Crystals that contain phosphorus: bulk modulus and effective electron mass

This table gives bulk modulus and effective electron mass for 7 crystals that contain phosphorus. They were computed in the unnamed code at the r2SCAN level.

| crystal | structure | bulk modulus (GPa) | electron mass (mₑ) |
|---|---|---|---|
| In6SbAsP4 | C222 | 61.31 | 0.041 |
| GaIn2AsP2 | Cm | 69.35 | 0.066 |
| GaIn6P7 | R3 | 70.63 | 0.082 |
| AlIn2AsP2 | Cm | 71.12 | 0.105 |
| AlInAsP | P3m1 | 71.15 | 0.125 |
| Ga6SbAsP4 | C222 | 77.53 | 0.136 |
| Zn2GaPN4 | I-4 | 200.10 | 0.295 |

The order by bulk modulus and the order by effective electron mass agree without exception.